**Data set: minimum optical phonon frequency and isotopically pure lattice thermal conductivity at 300 K of crystals of space group Imm2**

The data set covers 8 crystals of space group Imm2. Their minimum optical phonon frequency and isotopically pure lattice thermal conductivity at 300 K are computed values, from r2SCAN calculations run in the unnamed code.

```
crystal      min. optical phonon at Γ (cm⁻¹)  lattice thermal conductivity at 300 K, single isotopes (W/(m K))
In5Sb3As2                                 38                                                                11
In3Sb2As                                  43                                                                12
Ga5Sb3As2                                 54                                                                21
Ga2InAs3                                  63                                                                21
Al2Ga2InAs5                               53                                                                21
Al2Ga2InP5                                67                                                                33
Ga5As4P                                   69                                                                33
Al5Sb3As2                                 61                                                                40
```

The values of minimum optical phonon frequency span from 38 cm⁻¹ (In5Sb3As2) up to 69 cm⁻¹ (Ga5As4P). There is a broad tendency for a higher isotopically pure lattice thermal conductivity at 300 K to go with a higher minimum optical phonon frequency. One counter-example is Al5Sb3As2, whose isotopically pure lattice thermal conductivity at 300 K of 40 W/(m K) is higher than the 33 W/(m K) of Al2Ga2InP5. Even so, its minimum optical phonon frequency is lower, at 61 cm⁻¹ compared with 67 cm⁻¹. The entries Al5Sb3As2 61 cm⁻¹, Ga5Sb3As2 54 cm⁻¹, In5Sb3As2 38 cm⁻¹ differ in a single element, taken from successive rows of one group. Going down the group, the minimum optical phonon frequency decreases each time.